Density, band gap, formation energy and volume per atom of crystals that contain lanthanum from calculation

Here you find 11 crystals that contain lanthanum with their density, band gap, formation energy and volume per atom, each calculated with PBE+D3(BJ) in VASP 6.6.1.

```
crystal	structure	density (g/cm³)	band gap (eV)	formation energy (eV/atom)	volume per atom (Å³)
LaSbTe4	P-6m2	6.311	0.000	-0.430	33.811
LaSbBr2N2	Pmm2	5.207	0.000	-0.646	23.840
LaSbN2Cl2	Pmm2	4.531	0.000	-0.720	21.962
LaAgTeSe	R3m	6.842	1.581	-1.090	27.508
LaTe3	Cmcm	6.957	0.000	-1.112	31.131
LaNbBr2N2	Pmm2	5.148	0.739	-1.382	22.558
LaYGeI2	P2/m	5.409	0.147	-1.448	34.030
LaBiSe2O	P4/nmm	7.023	0.739	-1.781	24.675
LaBiO3	Pmm2	7.219	1.258	-2.250	18.212
LiLaSO	P4/nmm	4.749	3.171	-2.617	16.951
La2Si3O9	P6_3/m	4.134	4.492	-3.168	14.519
```

Split the table into the 4 crystals that contain oxygen and the rest. The mean band gap is 2.415 eV in the first group and 0.352 eV in the second. Sort the table by band gap, and the formation energy mostly decreases along it. The tendency breaks for LaAgTeSe and LaYGeI2. With 1.581 eV against 0.147 eV, the band gap of LaAgTeSe is larger, yet its formation energy (−1.090 eV/atom) is higher than that of LaYGeI2 (−1.448 eV/atom). PBE+D3(BJ) tends to underestimate band gaps compared with measurements.